### Volume per atom and density of crystals of space group I-4m2

For 19 crystals of space group I-4m2, the volume per atom and density were calculated with GFN1-xTB, using tblite, and are listed in the table. Unlike the other columns, the mean atomic mass is taken from the formula, not calculated.

| crystal | volume per atom (Å³) | mean atomic mass (u) | density (g/cm³) |
|---|---|---|---|
| In5As4P | 27.79 | 90 | 5.406 |
| In5As2P3 | 27.12 | 82 | 5.001 |
| Al3Ga4BiAs6 | 24.98 | 73 | 4.836 |
| Si2Ge3Sn | 24.54 | 65 | 4.430 |
| Ga2In3P5 | 24.51 | 64 | 4.329 |
| AlGa2In2As5 | 24.43 | 77 | 5.239 |
| Al2In3P5 | 24.38 | 55 | 3.769 |
| Ga4InAs5 | 24.24 | 77 | 5.263 |
| Al3Ga4SbAs6 | 23.57 | 67 | 4.685 |
| Si5Sn | 23.39 | 43 | 3.066 |
| Al2InAs2P | 23.26 | 58 | 4.159 |
| AlGa4As4P | 23.20 | 64 | 4.555 |
| Ga5As2P3 | 23.04 | 59 | 4.263 |
| AlGa2As2P | 22.67 | 58 | 4.238 |
| Al5As3P2 | 21.50 | 42 | 3.257 |
| Al3AsP2 | 21.46 | 36 | 2.808 |
| Al5As2P3 | 21.46 | 38 | 2.922 |
| Si4Ge2SnC3 | 15.58 | 41 | 4.394 |
| Ge4SnC5 | 12.56 | 47 | 6.204 |

The volume per atom is largest for In5As4P and smallest for Ge4SnC5, with values of 27.79 Å³ and 12.56 Å³. On the whole, the volume per atom and the mean atomic mass rise together: a larger volume per atom mostly goes with a higher mean atomic mass. For Al2In3P5 and AlGa4As4P, the relation is reversed. The volume per atom of Al2In3P5 is larger (24.38 Å³ against 23.20 Å³), but its mean atomic mass is lower (55 u against 64 u).

Calculations of this kind do not show whether all of these crystals can be made, and some of them exist only on paper.